What we had here were 13 crystals that contain nickel, and for each of them we calculated the elastic constant C44, Debye temperature, shear modulus and density of states near the Fermi level with PBEsol, using VASP.

```
crystal      structure  C44 (GPa)  elastic Debye temperature (K)  shear modulus (GPa)  DOS within 0.2 eV of the Fermi level (states/eV per atom)
Al3CoNiRu         P3m1         87                          548.9                 98.9                                                      0.462
NbAl3Ni2        P4/mmm        125                          523.6                 84.9                                                      0.400
TiNi2      cubic Laves        112                          518.5                 97.1                                                      1.345
Ni6Cu2C          Fm-3m         91                          446.0                 74.3                                                      1.029
Ni4W              I4/m        157                          438.4                107.2                                                      0.906
Ni7Sb            Fm-3m        111                          421.0                 78.0                                                      1.391
NiPt2Ru         P4/mmm        150                          387.0                129.6                                                      1.541
Sr2NiCuP2        P-6m2         43                          376.7                 47.8                                                      0.387
Ni2NCl           P-4m2         13                          319.1                 26.9                                                      0.546
In2Ni2Au          P3m1         36                          261.8                 43.4                                                      0.519
CdNiSn2          P-3m1         40                          256.3                 36.7                                                      0.407
In4NiAg         P4/mmm         29                          222.8                 27.9                                                      0.366
NiAu2Sn         P4/mmm         23                          173.4                 24.6                                                      0.643
```

The highest shear modulus in the table belonged to NiPt2Ru (129.6 GPa), and the lowest shear modulus belonged to NiAu2Sn (24.6 GPa). We saw elastic constant C44 follow shear modulus in the main, so that a higher shear modulus usually went with a higher elastic constant C44. Take Al3CoNiRu and NbAl3Ni2. Al3CoNiRu had a higher shear modulus (98.9 GPa vs. 84.9 GPa) but a lower elastic constant C44 (87 GPa vs. 125 GPa), which went against the trend.